## Crystals that contain antimony: calculated transverse speed of sound, shear modulus and volume per atom

The table lists 9 crystals that contain antimony with their transverse speed of sound, shear modulus and volume per atom, calculated with PET-MAD-S 1.6 in UPET.

| crystal | structure | transverse speed of sound (km/s) | shear modulus (GPa) | volume per atom (Å³) |
|---|---|---|---|---|
| Al2Ga2BiSb3 | Pmm2 | 2.236 | 26.6 | 29.949 |
| BiSbTe3 | Cc | 1.040 | 7.2 | 35.425 |
| Rb2AgSbI6 | P4/mmm | 1.271 | 7.2 | 43.516 |
| AlInSbP | Cm | 2.532 | 28.8 | 27.232 |
| Al2In4Sb5P | P3m1 | 2.136 | 23.1 | 31.449 |
| TaNb3Sb2As2 | Cm | 2.891 | 76.4 | 19.382 |
| ZnCdSn2Sb4 | I-4 | 1.912 | 20.7 | 33.127 |
| AlGa3Bi2SbP | Cm | 2.244 | 30.1 | 27.963 |
| Ga6SbAs5 | P31m | 2.712 | 39.2 | 23.768 |

Of all entries, TaNb3Sb2As2 has the highest transverse speed of sound (2.891 km/s) and BiSbTe3 has the lowest (1.040 km/s). Comparing any two crystals, the one with the larger volume per atom usually has the lower transverse speed of sound. For Rb2AgSbI6 and BiSbTe3, the volume per atom is 43.516 Å³ and 35.425 Å³, and the transverse speed of sound is 1.271 km/s and 1.040 km/s. Here the crystal with the larger volume per atom has the higher transverse speed of sound, against the tendency.